Calculated substitution energy and distance to the site's neighbours of point defects in crystals that contain sulfur

Listed below are the substitution energy and distance to the site's neighbours of 11 point defects in crystals that contain sulfur. None of the values is taken from experiment: each was calculated with r2SCAN+rVV10, with VASP 6.6.1 used for the runs.

```
crystal    crystal structure                      defect  substitution energy (eV)  mean distance to neighbours (Å)
ZrS2               CdI2 type  Mo-doped, cell of 27 atoms                     4.035                            2.483
TiMoTe2S2              P-6m2  Sb-doped, cell of 24 atoms                     3.033                            2.648
NbW2SnS8               P-6m2   P-doped, cell of 36 atoms                     2.225                            2.449
WSeS                   P-6m2  Cl-doped, cell of 24 atoms                     1.557                            2.550
SnSeS                   P3m1  Bi-doped, cell of 24 atoms                     1.280                            2.730
SnS2                  P6_3mc  Re-doped, cell of 24 atoms                     1.148                            2.400
W2Te2SeS                P3m1   P-doped, cell of 24 atoms                     1.118                            2.418
Pt4Se7S                   Pm  Fe-doped, cell of 24 atoms                     0.943                            2.379
Mo2Te3S                 P3m1  As-doped, cell of 24 atoms                     0.326                            2.588
Nb2WMoS8                Pmm2  Ta-doped, cell of 24 atoms                    −0.013                            2.447
TaS2                     R3m  Br-doped, cell of 24 atoms                    −0.198                            2.705
```

When the substitution energy is compared with the distance to the site's neighbours, no consistent pattern is found for these crystals. At one end of the range lies Bi-doped SnSeS, whose distance to the site's neighbours of 2.730 Å is the largest in the table. At the other end lies Fe-doped Pt4Se7S, with 2.379 Å. The defects considered carry no charge, and the atoms added or removed are exchanged with the pure elements.